Table of mean nearest-neighbour distance and formation energy: crystals of space group P-6m2 that contain germanium

The following table gives mean nearest-neighbour distance and formation energy for 11 crystals of space group P-6m2 that contain germanium. These are calculated values, obtained with VASP at the r2SCAN level.

| crystal | mean nearest-neighbour distance (Å) | formation energy (eV/atom) |
|---|---|---|
| SiGeO4 | 1.63 | -2.34 |
| Ta6AlGeC4 | 2.30 | -0.62 |
| BaAlGe | 2.88 | -0.57 |
| Pd8SiGe3 | 2.55 | -0.40 |
| TaPt4Ge | 2.61 | -0.37 |
| Ni4SiGe | 2.33 | -0.36 |
| Pt8SiGe3 | 2.52 | -0.29 |
| MgZnGeSb2 | 2.66 | 0.00 |
| Si5Ge | 2.36 | 0.02 |
| Ru3Ge2 | 2.46 | 0.09 |
| AlInGe4N2 | 2.36 | 0.32 |

AlInGe4N2 shows the highest formation energy in the table, at 0.32 eV/atom, whilst SiGeO4 shows the lowest, at -2.34 eV/atom. The mean nearest-neighbour distance shows no clear dependence on the formation energy in these results.